Calculated maximum shift of a host atom, defect formation energy and maximum gap near the Fermi level of 14 lithium interstitials are collected in the table. All values were obtained with PBE in VASP 6.6.1.

```
crystal     crystal structure                                                                      defect  max. shift of a host atom (Å)  defect formation energy (eV)  max. gap near the Fermi level (eV)
SiC                  wurtzite                                           Li interstitial, cell of 37 atoms                          0.098                          3.15                                2.19
ZnAl4CdO8               F-43m                                           Li interstitial, cell of 29 atoms                          0.960                          2.14                                2.92
MnO                      R-3m                                           Li interstitial, cell of 29 atoms                          0.436                          1.71                                0.65
LuYTa2O8                   P2                                           Li interstitial, cell of 25 atoms                          0.237                          0.82                                4.18
MgTe                 wurtzite                                           Li interstitial, cell of 37 atoms                          0.079                          0.78                                2.22
Zr3TiO8                 I-42m                                           Li interstitial, cell of 25 atoms                          0.199                          0.75                                3.22
SrMg2FeH8               P-3m1                                           Li interstitial, cell of 37 atoms                          0.195                          0.74                                1.50
Si5Ge                    P3m1                                           Li interstitial, cell of 25 atoms                          0.091                          0.34                                0.59
MgZnO2                   P3m1                                           Li interstitial, cell of 33 atoms                          0.140                          0.34                                1.56
Al5GaSb6                 P3m1                                           Li interstitial, cell of 37 atoms                          0.117                          0.25                                0.57
Cu2O                     Cmme  Li interstitial, +2.4% biaxial strain in the (110) plane, cell of 25 atoms                          0.405                          0.09                                0.41
Zn2Ga3InO8               R-3m                                           Li interstitial, cell of 29 atoms                          0.310                          0.06                                1.70
LaCl3                  P6_3/m                                           Li interstitial, cell of 25 atoms                          0.159                         -0.08                                4.37
ZnCdW2O8                   P2                                           Li interstitial, cell of 25 atoms                          0.132                         -0.72                                2.93
```

The largest maximum shift of a host atom in the set belongs to the Li interstitial in ZnAl4CdO8, at 0.960 Å, while the Li interstitial in MgTe has the smallest maximum shift of a host atom, at 0.079 Å. Across these crystals, the maximum shift of a host atom does not follow the defect formation energy in any clear way. Separating the 8 crystals that contain oxygen from the rest gives a mean maximum shift of a host atom of 0.352 Å for this group and 0.123 Å for the remainder.

Energies are given for neutral defects, with the pure elements as the source and sink of exchanged atoms.